Computed surface energy and mean nearest-neighbour distance across films that contain mercury

Here you will find 8 films that contain mercury together with their surface energy and mean nearest-neighbour distance. Every value comes from a PET-MAD-S 1.6 calculation run in UPET.

| crystal | crystal structure | film | surface energy (J/m²) | mean nearest-neighbour distance (Å) |
|---|---|---|---|---|
| HgS(10-10) | wurtzite | 7.4 Å | 0.19 | 2.48 |
| HgTe(110) | zinc blende | 6.9 Å | 0.21 | 2.80 |
| Cd2HgTe2S(010) | Imm2 | 6.7 Å | 0.29 | 2.67 |
| Na2HgSn(110) | F-43m | 5.1 Å | 0.34 | 2.98 |
| Cd4HgTe5(100) | I-4 | 15.4 Å | 0.47 | 2.76 |
| LaHg2(11-20) | P6/mmm | 12.5 Å | 0.77 | 3.08 |
| Y4InAgHg2(11-20) | R-3m | 12.9 Å | 1.04 | 3.13 |
| YHg(110) | CsCl type | 10.4 Å | 1.07 | 3.20 |

Looking at surface energy and mean nearest-neighbour distance side by side, most crystals with a higher surface energy also show a larger mean nearest-neighbour distance. An example that goes the other way: the surface energy of Cd2HgTe2S(010) (0.29 J/m²) is higher than that of HgTe(110) (0.21 J/m²), and still Cd2HgTe2S(010) has a smaller mean nearest-neighbour distance, 2.67 Å compared with 2.80 Å.